# Calculated formation energy, density and volume per atom of crystals that contain arsenic

The table lists the formation energy, density and volume per atom of 17 crystals that contain arsenic, calculated with PET-OMAD-S in UPET.

| crystal | formation energy (eV/atom) | density (g/cm³) | volume per atom (Å³) |
|---|---|---|---|
| ScCuAs2 (P4/nmm) | -0.7593 | 6.56 | 16.357 |
| Al3In2As4N (R3m) | -0.2231 | 4.68 | 22.172 |
| AlAg2Ir2As (P4mm) | -0.1155 | 11.71 | 16.596 |
| AlGaBiAs (P3m1) | -0.0879 | 5.84 | 27.050 |
| Al2AsP (Ima2) | -0.4934 | 3.07 | 21.629 |
| AlGa2As2P (P3m1) | -0.3752 | 4.39 | 21.902 |
| In7As5P2 (R3m) | -0.1943 | 5.37 | 27.416 |
| K4Ag2AsP (C2/m) | -0.3541 | 3.53 | 28.077 |
| AlIn5Sb4AsN (Pm) | 0.0143 | 5.68 | 28.658 |
| SrZn2AsP (P4mm) | -0.5561 | 4.60 | 23.403 |
| ScVGaAs (Pmn2_1) | -0.5297 | 6.21 | 16.083 |
| Ga3In3Sb5As (Cm) | -0.1140 | 5.64 | 30.377 |
| AlGa2In2SbAs4 (Cm) | -0.2360 | 5.22 | 25.985 |
| Al2Ga2AsPN2 (P2) | -0.4585 | 4.37 | 15.560 |
| Ga4In2Sb3AsP2 (P1) | -0.1876 | 5.33 | 26.249 |
| Ga2AsP (Ima2) | -0.3502 | 4.77 | 21.369 |
| MgPbAs2 (P3m1) | -0.0607 | 5.48 | 28.911 |

Values of formation energy range from -0.7593 eV/atom for ScCuAs2 to 0.0143 eV/atom for AlIn5Sb4AsN. A higher formation energy mostly goes with a larger volume per atom, though not in every case. Compared with K4Ag2AsP, AlAg2Ir2As has a higher formation energy (-0.1155 eV/atom versus -0.3541 eV/atom) and yet a smaller volume per atom (16.596 Å³ versus 28.077 Å³). K4Ag2AsP and Ga2AsP have nearly the same formation energy, -0.3541 eV/atom and -0.3502 eV/atom, but their volume per atom differs clearly, 28.077 Å³ against 21.369 Å³.